The table holds the mean nearest-neighbour distance, density, formation energy and bulk modulus of 8 crystals that contain gold. All values are my own calculations with PBEsol, run in the unnamed code. These results say nothing about whether each crystal can actually be made, and some exist only on paper.

| crystal | mean nearest-neighbour distance (Å) | density (g/cm³) | formation energy (eV/atom) | bulk modulus (GPa) |
|---|---|---|---|---|
| Mg4Ag3Au (Im-3m) | 2.84 | 7.3 | -0.341 | 77.89 |
| Al2CuAuS4 (I-4) | 2.29 | 4.8 | -0.725 | 88.16 |
| Ag2AuSb (P3m1) | 2.88 | 11.6 | 0.130 | 100.92 |
| Ba3Au2O6 (I4/mmm) | 2.25 | 8.2 | -1.507 | 102.88 |
| SrCaAu4O8 (I-4) | 2.07 | 9.3 | -1.169 | 108.38 |
| Ag2AuPdSn2 (P4/nmm) | 2.74 | 11.1 | -0.204 | 110.23 |
| Ni5AuSn6 (R-3) | 2.54 | 9.4 | -0.285 | 123.40 |
| Ag3Au2 (R-3m) | 2.86 | 14.2 | -0.036 | 141.29 |

Ag3Au2 has the highest bulk modulus in the table, 141.29 GPa, and Mg4Ag3Au the lowest, 77.89 GPa. There is a tendency for the density to be higher in crystals whose bulk modulus is higher, but it does not hold for every pair. SrCaAu4O8 does not fit this: its bulk modulus is higher than that of Ag2AuSb (108.38 GPa against 100.92 GPa), yet its density is lower (9.3 g/cm³ against 11.6 g/cm³).